Using LDA in Quantum ESPRESSO, we calculated the densities of states near the Fermi level of 13 crystals that contain lanthanum, and the results are listed below. The column for mean atomic mass is taken from the formula of each crystal, not from the calculations.

```
crystal,structure,mean atomic mass (u),DOS within 0.2 eV of the Fermi level (states/eV per atom)
La3Sc,P6_3/mmc,115.4,1.430
LaSc3C,Pm-3m,57.2,1.264
LaAg,CsCl type,123.4,1.039
LaMgSi,I4_1md,63.8,0.824
LaCo2Si2,I4/mmm,62.6,0.721
LaPtSi,I4_1md,120.7,0.657
La3InN,Pm-3m,109.1,0.510
LaZn5,P6/mmm,77.6,0.389
LiLaCdSb2,Pmmm,100.4,0.362
LaC2,I4/mmm,54.3,0.327
La2RuSbO6,Fm-3m,59.7,0.286
LaAl3Au,I4mm,83.4,0.249
LaAlSe3,cubic perovskite,80.6,0.200
```

For density of states near the Fermi level, the extremes are La3Sc (1.430 states/eV per atom), with the highest value, and LaAlSe3 (0.200 states/eV per atom), with the lowest value. No clear pattern connects mean atomic mass with density of states near the Fermi level across the table.